## Density of states near the Fermi level, mean nearest-neighbour distance and density of crystals of two elements

For 10 crystals of two elements I computed the density of states near the Fermi level, mean nearest-neighbour distance and density with WC. The calculations were carried out in SIESTA 5.4.2, and the table summarizes the results. Unlike the other columns, the mean atomic mass is not a result of the calculations but is fixed by the formula.

```
crystal  structure  mean atomic mass (u)  DOS within 0.2 eV of the Fermi level (states/eV per atom)  mean nearest-neighbour distance (Å)  density (g/cm³)
CaSi          Cmcm                  34.1                                                       0.47                                2.748             2.45
W2Mo5         C2/m                 121.1                                                       0.57                                2.722            12.89
TiRh     CsCl type                  75.4                                                       1.38                                2.670             8.54
TiMo          R-3m                  71.9                                                       1.24                                2.665             7.53
LiAu     CsCl type                 102.0                                                       0.25                                2.657            11.73
SiGe         I-4m2                  50.4                                                       0.37                                2.586             4.89
NiGe          Pnma                  65.7                                                       0.31                                2.341             8.17
ScN      rock salt                  29.5                                                       0.03                                2.237             4.37
LuH2      fluorite                  59.0                                                       0.19                                2.144             9.68
YB6          Pm-3m                  22.0                                                       0.12                                1.820             3.73
```

The calculated density is lowest for CaSi, with 2.45 g/cm³, and highest for W2Mo5, with 12.89 g/cm³. The mean atomic mass and the density broadly go together in this table. A higher mean atomic mass usually comes with a higher density.

An exception is TiMo: its mean atomic mass of 71.9 u is higher than that of LuH2 (59.0 u), but its density is lower, 7.53 g/cm³ compared with 9.68 g/cm³. The volume per atom of TiMo is 15.85 Å³, against 10.12 Å³ for LuH2. This difference is why TiMo is the less dense crystal, even though its atoms are the heavier ones.